**A comparison of density of states near the Fermi level, defect formation energy, maximum shift of a host atom and outward shift of the neighbours across point defects in crystals that contain hafnium**

This section turns to 7 point defects in crystals that contain hafnium, whose density of states near the Fermi level, defect formation energy, maximum shift of a host atom and outward shift of the neighbours were computed with PBEsol as implemented in VASP and are listed in the table that follows.

```
crystal    crystal structure                                               defect  DOS within 0.4 eV of the Fermi level (states/eV per atom)  defect formation energy (eV)  max. shift of a host atom (Å)  mean outward shift of neighbours (Å)
LiYZrHf                 P3m1                  Li-on-Zr antisite, cell of 36 atoms                                                      1.083                           0.9                            0.1                                −0.024
HfTaNbC3                Imm2                         Ta vacancy, cell of 29 atoms                                                      0.260                           6.0                            0.1                                 0.088
ScHfFe4                F-43m                  Sc-on-Fe antisite, cell of 24 atoms                                                      0.873                           1.6                            0.1                                 0.069
Zr2HfTiN4             I4/mmm                  Ti-on-Hf antisite, cell of 32 atoms                                                      0.384                           0.4                            0.0                                −0.015
ZrHf                    R-3m                         Hf vacancy, cell of 31 atoms                                                      1.399                           2.2                            0.0                                 0.014
ZrHfC2                  R-3m                         Zr vacancy, cell of 27 atoms                                                      0.295                           9.5                            0.1                                 0.104
Hf2Ti2CN3               R-3m  N vacancy (next to 3 Hf and 3 Ti), cell of 31 atoms                                                      0.302                           3.2                            0.1                                 0.047
```

Of all the crystals listed, the Zr vacancy in ZrHfC2 shows the largest outward shift of the neighbours (0.104 Å), while the smallest outward shift of the neighbours belongs to the Li-on-Zr antisite in LiYZrHf (−0.024 Å). As a rough tendency, rather than a strict rule, the defect formation energy is higher for those crystals whose outward shift of the neighbours is larger. An exception can be seen in the Sc-on-Fe antisite in ScHfFe4 compared with the Hf vacancy in ZrHf, since the Sc-on-Fe antisite in ScHfFe4 has a larger outward shift of the neighbours (0.069 Å as opposed to 0.014 Å) but a lower defect formation energy (1.6 eV as opposed to 2.2 eV). For the 3 crystals that contain carbon, the outward shift of the neighbours averages 0.080 Å, whereas for the remaining crystals it averages 0.011 Å. All defects are treated as neutral, with their energies given for the exchange of atoms with the pure elements.